Unnamed-code calculations at the r2SCAN+D3(BJ)-ATM level gave the outward shift of the neighbours, defect formation energy, maximum shift of a host atom and density of states near the Fermi level of 6 point defects in crystals that contain niobium shown in the table.

```
crystal	crystal structure	defect	mean outward shift of neighbours (Å)	defect formation energy (eV)	max. shift of a host atom (Å)	DOS within 0.4 eV of the Fermi level (states/eV per atom)
NbVN2	P-6	Nb-on-V antisite (site 2 of 3), cell of 36 atoms	0.04	0.1	0.04	0.14
Ta2Nb3N5	P-6m2	Nb vacancy (site 2 of 2), cell of 39 atoms	0.07	4.1	0.16	0.19
NbN	NiAs type	Nb vacancy, cell of 35 atoms	0.09	-0.2	0.11	0.23
NbSnS4	P2/m	S vacancy (next to 2 Nb and 1 Sn), cell of 23 atoms	0.39	1.5	0.51	0.31
NbMoSe2S2	P3m1	S vacancy (next to 3 Mo), cell of 23 atoms	-0.01	3.6	0.08	0.42
Nb15In	Pm-3m	In-on-Nb antisite (site 3 of 4), cell of 32 atoms	0.08	0.4	0.08	1.02
```

The S vacancy in NbSnS4 has the largest outward shift of the neighbours (0.39 Å) and the S vacancy in NbMoSe2S2 the smallest (−0.01 Å). The maximum shift of a host atom and the outward shift of the neighbours tend to increase together: crystals with a larger maximum shift of a host atom mostly have a larger outward shift of the neighbours. The Nb vacancy in Ta2Nb3N5 has a larger maximum shift of a host atom than the Nb vacancy in NbN (0.16 Å against 0.11 Å), but its outward shift of the neighbours is smaller (0.07 Å against 0.09 Å).

All defects are taken as neutral. Their energies refer to atoms exchanged with the pure elements.